This table collects calculated values of band gap and mean nearest-neighbour distance for 11 crystals of space group P-43m that contain nitrogen. The calculations used LDA as implemented in SIESTA. Unlike the other columns, the mean atomic mass requires no calculation beyond the formula.

| crystal | mean atomic mass (u) | band gap (eV) | mean nearest-neighbour distance (Å) |
|---|---|---|---|
| LiZnN | 28.8 | 1.12 | 2.1057 |
| Sc3InN4 | 38.2 | 2.31 | 2.0873 |
| ScAl3N4 | 22.7 | 3.17 | 1.9187 |
| Ga4As3N | 64.7 | 0.00 | 2.1911 |
| In4AsN3 | 72.0 | 0.00 | 2.2448 |
| ScIn3N4 | 55.7 | 1.32 | 2.1048 |
| Ga4P3N | 48.2 | 0.00 | 2.1462 |
| In4PN3 | 66.5 | 0.00 | 2.2266 |
| Sc3AlN4 | 27.2 | 2.51 | 1.9820 |
| In4As3N | 87.3 | 0.00 | 2.3783 |
| Ga4PN3 | 44.0 | 0.00 | 2.0223 |

The mean atomic mass and the mean nearest-neighbour distance mostly rise together in this table. One exception is Ga4PN3. Its mean atomic mass of 44.0 u exceeds the 28.8 u of LiZnN, but its mean nearest-neighbour distance (2.0223 Å) is smaller than that of LiZnN (2.1057 Å). The band gaps from LDA tend to be smaller than those found by measurement.